Results for films with (11-20) faces that contain oxygen: ionisation energy and electron affinity

We calculated the ionisation energy and electron affinity of 7 films with (11-20) faces that contain oxygen with r2SCAN+D3(BJ)-ATM, using the unnamed code, and collect the values below.

```
crystal,crystal structure,film,ionisation energy (eV),electron affinity (eV)
SrTa2O6(11-20),P-31m,7.9 Å,7.84,3.1
Li2TaNbO6(11-20),R-3,7.7 Å,7.21,4.0
MgSnO3(11-20),R-3,8.0 Å,7.05,5.1
RbBrO3(11-20),R3m,9.2 Å,6.95,2.3
KCaCO3F(11-20),P-6m2,10.3 Å,6.02,1.3
CuScO2(11-20),R-3m,8.0 Å,4.14,1.7
LaYO3(11-20),P-3m1,5.6 Å,3.96,1.1
```

No crystal in the table exceeds the ionisation energy of SrTa2O6(11-20), and none falls below that of LaYO3(11-20). The ionisation energy and the electron affinity tend to move together. Where the ionisation energy is higher, the electron affinity is mostly larger too. Compare SrTa2O6(11-20) and MgSnO3(11-20): the ionisation energy is 7.84 eV for SrTa2O6(11-20) and 7.05 eV for MgSnO3(11-20), while the electron affinity is 3.1 eV and 5.1 eV. Against the tendency, the electron affinity of SrTa2O6(11-20) is smaller. A similar ionisation energy does not guarantee a similar electron affinity. MgSnO3(11-20) and RbBrO3(11-20) have ionisation energies of 7.05 eV and 6.95 eV but electron affinities of 5.1 eV and 2.3 eV.